### Formation energy and mean nearest-neighbour distance for a set of crystals that contain oxygen

Below are calculated values of the formation energy and mean nearest-neighbour distance for 14 crystals that contain oxygen. The method is PBEsol, and the program is VASP. Not every crystal here has been made. Calculations of this kind cannot tell whether it can be. Some are known only on paper.

| crystal | formation energy (eV/atom) | mean nearest-neighbour distance (Å) |
|---|---|---|
| SrCaZrHfO6 (F-43m) | -3.35 | 2.213 |
| ZrZnSeO2 (P4/mmm) | -1.67 | 2.316 |
| Li3TaO4 (I4/mmm) | -2.53 | 2.002 |
| Ga2SiGeO7 (Cm) | -2.11 | 1.733 |
| WSnO5 (Amm2) | -1.85 | 1.902 |
| Ti3GeO8 (C2) | -2.71 | 1.776 |
| Ba3Pb2O7 (I4/mmm) | -1.98 | 2.285 |
| Ba2SrCaZr4O12 (I4/mmm) | -3.35 | 2.237 |
| Ba2CeTiO6 (P4/mmm) | -3.17 | 2.205 |
| Ca4PtO6 (R-3c) | -2.46 | 2.155 |
| LaScZnO4 (I4mm) | -2.64 | 1.973 |
| LaYV2O8 (I-4m2) | -3.11 | 1.823 |
| CdTiO3 (Pmc2_1) | -2.34 | 1.984 |
| Ba3GeSnB6O16 (P1) | -2.53 | 1.608 |

In this table, the mean nearest-neighbour distance and the formation energy show no clear relation. Among the crystals, 3 contain calcium. Their mean formation energy is -3.05 eV/atom, against -2.42 eV/atom for the rest.